This memo covers 6 point defects in crystals that contain aluminium. For each, maximum atomic spin moment and maximum gap near the Fermi level were calculated with HSE06+D3(BJ), using the unnamed code. Before these calculations, the structures were relaxed with PBE.

```
crystal      crystal structure                                               defect  max. spin moment of an atom (μB)  max. gap near the Fermi level (eV)
AlGaCu2O4                P-3m1                         Cu vacancy, cell of 31 atoms                               0.2                               2.141
AlGa2N3                 P6_3mc  N vacancy (next to 3 Al and 1 Ga), cell of 47 atoms                               0.0                               2.539
Al2O3                     C2/m                     F interstitial, cell of 31 atoms                               0.5                               5.491
TaNbAl2N4O2                 P1           Al vacancy (site 1 of 2), cell of 29 atoms                               0.6                               1.771
AlGa2InO6                   Cm                           Zn-doped, cell of 30 atoms                               0.4                               2.903
AlInO3                P6_3/mmc                           Mg-doped, cell of 30 atoms                               0.2                               3.352
```

In this table the maximum gap near the Fermi level and the maximum atomic spin moment show no clear relation. The maximum atomic spin moment of the Al vacancy in TaNbAl2N4O2 is the largest in the set (0.6 μB). The maximum atomic spin moment of the N vacancy in AlGa2N3 is the smallest (0.0 μB). The 3 crystals that contain gallium have a mean maximum atomic spin moment of 0.2 μB. The others average 0.4 μB.